Crystals that contain tin compared by band gaps

For 8 crystals that contain tin, the table gives band gaps. The values come from PBE+U calculations that I run in SIESTA. The structures come from an earlier relaxation with PBEsol, not with the method used here. The mean atomic mass is not a calculated result. It follows from the formula alone.

```
crystal	structure	band gap (eV)	mean atomic mass (u)
TiSiSn2O8	P3m1	2.9	37
BaTi2SnO6	Amm2	2.1	45
BaSrTiSnO6	Pmmm	2.5	49
HfSiGeSnO8	Pmmm	1.3	44
ZrHfSiSnO8	Pmmm	1.6	45
SnPbO3	Pnma	1.4	75
Ba2TiSnO6	Fm-3m	2.8	54
BaAl2SnO6	R32	0.3	41
```

The band gap is largest for TiSiSn2O8, at 2.9 eV, and smallest for BaAl2SnO6, at 0.3 eV. The mean atomic mass tells you little about the band gap here. The two show no clear link in this table.